## A look at Poisson's ratio, mean nearest-neighbour distance and elastic constant C44 in crystals of space group R3m that contain phosphorus

Using VASP 6.6.1 and PBEsol, we calculated the Poisson's ratio, mean nearest-neighbour distance and elastic constant C44 for 10 crystals of space group R3m that contain phosphorus, and the table shows the results.

| crystal | Poisson's ratio | mean nearest-neighbour distance (Å) | C44 (GPa) |
|---|---|---|---|
| AlGa4P5 | 0.248 | 2.36 | 45.59 |
| InBAsP | 0.267 | 2.14 | 42.13 |
| Al3GaInP5 | 0.273 | 2.38 | 38.29 |
| ZnAlPS | 0.287 | 2.31 | 35.41 |
| SrPH | 0.247 | 1.86 | 33.30 |
| Al2In3P5 | 0.287 | 2.44 | 31.97 |
| Ga3In2As4P | 0.269 | 2.46 | 31.49 |
| In4As3P | 0.294 | 2.60 | 24.35 |
| In2SbP | 0.300 | 2.62 | 21.27 |
| In4Sb2AsP | 0.304 | 2.67 | 20.44 |

Look down the table and a trend appears: crystals whose mean nearest-neighbour distance is larger usually have a Poisson's ratio that is higher. Ga3In2As4P and ZnAlPS go against this trend. Ga3In2As4P has the larger mean nearest-neighbour distance (2.46 Å against 2.31 Å), yet its Poisson's ratio is lower, at 0.269 against 0.287. The 7 crystals that contain indium have a mean Poisson's ratio of 0.285, compared with 0.261 for the rest.